The table below lists elastic constant C11 and density for 9 crystals of space group P-6m2, calculated with PET-MAD-S 1.6 in UPET. The mean atomic mass is not a calculated result. It follows directly from the formula. Not all of these crystals are necessarily makeable. The calculations don't address that, and some exist only on paper.

| crystal | C11 (GPa) | mean atomic mass (u) | density (g/cm³) |
|---|---|---|---|
| La2Se2S | 68.00 | 94 | 4.467 |
| BaLiSb | 67.37 | 89 | 4.573 |
| Hf2WMoN4 | 482.63 | 87 | 13.554 |
| Y2InAs3 | 124.18 | 86 | 5.793 |
| NbCu6Mo | 181.61 | 71 | 9.143 |
| WMo2N3 | 467.41 | 70 | 11.430 |
| La2ZrS2N2 | 184.10 | 66 | 5.325 |
| Sr2Y2P2C | 98.42 | 61 | 3.730 |
| SnPF | 118.05 | 56 | 5.630 |

The elastic constant C11 of Hf2WMoN4 is the highest in the set (482.63 GPa), and that of BaLiSb is the lowest (67.37 GPa). Sorting by density roughly sorts by elastic constant C11 as well, with a higher density usually meaning a higher elastic constant C11.

BaLiSb and Sr2Y2P2C do not fit the tendency. The density of BaLiSb is higher (4.573 g/cm³ against 3.730 g/cm³), while its elastic constant C11 is lower (67.37 GPa against 98.42 GPa). Y2InAs3 and La2ZrS2N2 are another exception: Y2InAs3 has the higher density (5.793 g/cm³ against 5.325 g/cm³), yet its elastic constant C11 is lower (124.18 GPa against 184.10 GPa). Mean elastic constant C11: 378.05 GPa for the 3 crystals that contain nitrogen, 109.61 GPa for the remaining ones.